Using PBE+D3 in CP2K, we obtained the lattice parameter a and density of states near the Fermi level of 6 crystals of the NiAs type. The table shows them.

```
crystal,a (Å),DOS within 0.2 eV of the Fermi level (states/eV per atom)
SiC,2.858,0.12
BP,3.044,0.26
LuS,3.634,0.58
InTe,4.312,0.35
CuBi,4.408,0.41
NaSb,4.847,0.51
```

NaSb has the largest lattice parameter a, 4.847 Å. SiC has the smallest lattice parameter a, 2.858 Å. The density of states near the Fermi level largely follows the lattice parameter a. Crystals with a larger lattice parameter a mostly show a higher density of states near the Fermi level. CuBi and LuS go against this trend. The lattice parameter a of CuBi is larger (4.408 Å against 3.634 Å). Yet its density of states near the Fermi level is lower: 0.41 states/eV per atom against 0.58 states/eV per atom.